### Crystals that contain silver: mean nearest-neighbour distance and formation energy

For 21 crystals that contain silver the calculated mean nearest-neighbour distance and formation energy are given below. The calculations used PBEsol and were run in GPAW.

| crystal | mean nearest-neighbour distance (Å) | formation energy (eV/atom) |
|---|---|---|
| AgAu2Bi (F-43m) | 2.9604 | 0.0964 |
| In2Ag9Sn (P-3m1) | 2.9187 | -0.0520 |
| Ag3Sn (Pmmn) | 2.9185 | -0.0510 |
| NaAgBr2 (R-3m) | 2.8793 | -1.0207 |
| Na2Ag2TeSe (P4/nmm) | 2.8719 | -0.5480 |
| TiAg2Au (P4/mmm) | 2.8013 | -0.0109 |
| AgAuSn2 (P3m1) | 2.7964 | -0.1300 |
| NaAg2BiTe4 (I-42m) | 2.7897 | -0.0921 |
| Li3Ga2Ag3 (P-6m2) | 2.7723 | -0.1939 |
| TiCu2Ag (I-4m2) | 2.6696 | 0.0344 |
| Ni4Ag5Sn3 (P3m1) | 2.6174 | 0.0148 |
| Mg2InAgSe4 (I-42m) | 2.5793 | -0.7870 |
| NbCo2Ag (Pm-3m) | 2.5363 | 0.1001 |
| NiCu4AgBi2 (Pm) | 2.5297 | 0.1239 |
| BaAg2O2 (P-3m1) | 2.4965 | -0.9378 |
| NaAgF2 (R-3m) | 2.3309 | -1.7615 |
| Ag2GeS3 (Cmc2_1) | 2.3087 | -0.2357 |
| AgBiO2 (P4mm) | 2.2675 | -0.5903 |
| Ag3PO3 (R3c) | 1.9162 | -0.8066 |
| LiAg3Pt2H4 (C2) | 1.7906 | -0.0572 |
| Ag3NO4 (P-43n) | 1.7440 | -0.0075 |

Of all entries, AgAu2Bi shows the largest mean nearest-neighbour distance (2.9604 Å) and Ag3NO4 the smallest (1.7440 Å). There is no clear link between mean nearest-neighbour distance and formation energy in this set. NbCo2Ag and BaAg2O2 are almost equal in mean nearest-neighbour distance, at 2.5363 Å and 2.4965 Å, but clearly apart in formation energy, at 0.1001 eV/atom and -0.9378 eV/atom.